Status of the electron affinity, band gap and ionisation energy calculations for films that contain scandium

I have now computed electron affinity, band gap and ionisation energy for 10 films that contain scandium with PBE, running CP2K 2026.2, and the results are collected in the following table. Before these calculations, the structures had been relaxed with PBEsol.

| crystal | crystal structure | film | electron affinity (eV) | band gap (eV) | ionisation energy (eV) |
|---|---|---|---|---|---|
| Sc2InN3(10-10) | P-3m1 | 11.2 Å | 3.41 | 0.303 | 3.7 |
| CaSc2ZrO6(010) | P2_1/c | 10.3 Å | 3.46 | 3.103 | 6.6 |
| Sc4GaN5(110) | C2/m | 8.9 Å | 2.62 | 0.855 | 3.5 |
| ScAlN2(110) | P4/mmm | 4.3 Å | 2.42 | 1.123 | 3.5 |
| Sc5Al3B2N10(11-20) | – | 8 Å, B at the surface | 2.98 | 0.692 | 3.7 |
| Sc5Al3Ga2N10(11-20) | – | 8 Å, Ga at the surface | 3.14 | 0.583 | 3.7 |
| ScAlTeC(11-20) | R3m | 15.2 Å | 4.07 | 0.491 | 4.6 |
| ScNbO4(001) | P2/c | 7.6 Å | 3.74 | 2.765 | 6.5 |
| YSc4N5(110) | I4/m | 10.2 Å | 3.34 | 0.521 | 3.9 |
| Sc3Al2N5(100) | C2/m | 13.2 Å | 3.11 | 0.931 | 4.0 |

Broadly, a crystal with a higher ionisation energy also has a larger electron affinity in these results. The trend does not hold for Sc3Al2N5(100) and Sc2InN3(10-10). Although the ionisation energy of Sc3Al2N5(100) is higher (4.0 eV compared with 3.7 eV), its electron affinity of 3.11 eV is smaller than the 3.41 eV of Sc2InN3(10-10). Of the crystals in the table, ScAlTeC(11-20) has the largest electron affinity (4.07 eV) and ScAlN2(110) the smallest electron affinity (2.42 eV).